We computed the maximum shift of a host atom, maximum atomic spin moment and defect formation energy of 8 point defects in crystals that contain selenium with PBE in VASP. The values are listed below.

```
crystal    crystal structure                                                                                     defect  max. shift of a host atom (Å)  max. spin moment of an atom (μB)  defect formation energy (eV)
BaCd2SeC                P3m1  Se-on-Cd antisite (7-fold site), −1% biaxial strain in the (0001) plane, cell of 30 atoms                            0.9                              0.54                           0.3
Y2Se3                      –                                                         Y vacancy, sheet, cell of 34 atoms                            0.1                              0.40                           7.6
Mg2SeS                 P-4m2                                                               Mg vacancy, cell of 31 atoms                            0.1                              0.30                           5.5
Mg4CdSe5                 R3m                                                 Mg vacancy (site 3 of 4), cell of 29 atoms                            0.0                              0.27                           5.1
InBiSe3                    –                                                        In vacancy, sheet, cell of 19 atoms                            0.4                              0.24                           3.7
Ba2As2Se5               P2_1                                                 As vacancy (site 4 of 4), cell of 35 atoms                            0.8                              0.20                           1.4
MgZnSeS                 P3m1                                                           H interstitial, cell of 37 atoms                            0.6                              0.18                           1.8
WSeS                       –                                                   S-on-W antisite, sheet, cell of 36 atoms                            0.2                              0.17                           6.1
```

Of all entries, the Se-on-Cd antisite in BaCd2SeC shows the largest maximum atomic spin moment, at 0.54 μB, while the S-on-W antisite in WSeS shows the smallest maximum atomic spin moment, at 0.17 μB. Knowing the maximum atomic spin moment of a crystal in this set tells one little about its maximum shift of a host atom. The mean maximum atomic spin moment is 0.22 μB for the 3 crystals that contain sulfur and 0.33 μB for all other entries.